Using CP2K, the mean nearest-neighbour distance, degree of spin polarisation near the Fermi level and density of 8 crystals that contain germanium were calculated with LDA. The results are tabulated below. The mean atomic mass is derived from the chemical formula rather than from the calculations.

```
crystal      structure  mean nearest-neighbour distance (Å)  mean atomic mass (u)  degree of spin polarisation (%)  density (g/cm³)
VGe2SbTe5         P3m1                               2.8329                106.22                               90            6.646
V2Ge2Te5         P-3m1                               2.7789                 98.35                               96            6.657
Mn3Ge       Cu3Au type                               2.5133                 59.36                               59            8.780
Mn5FeGe2          Amm2                               2.4470                 59.47                               23            8.892
MnNi2Ge        Heusler                               2.4455                 61.24                               25            9.033
MnCo2Ge        Heusler                               2.4219                 61.36                               95            9.317
MnCoGe        P6_3/mmc                               2.3620                 62.17                               10            9.066
Co2Ni2SiGe        P3m1                               2.2936                 55.99                                9            8.847
```

- V2Ge2Te5 shows the highest degree of spin polarisation near the Fermi level of the table and Co2Ni2SiGe the lowest.
- In general, the degree of spin polarisation near the Fermi level is higher where the mean nearest-neighbour distance is larger.
- Not all crystals follow this pattern. For Mn3Ge, the mean nearest-neighbour distance is 2.5133 Å and thus larger than the 2.4219 Å of MnCo2Ge, while the degree of spin polarisation near the Fermi level of Mn3Ge (59 %) is lower than that of MnCo2Ge (95 %).

Volumes from LDA are usually slightly smaller than measured ones, so the densities are slightly too high.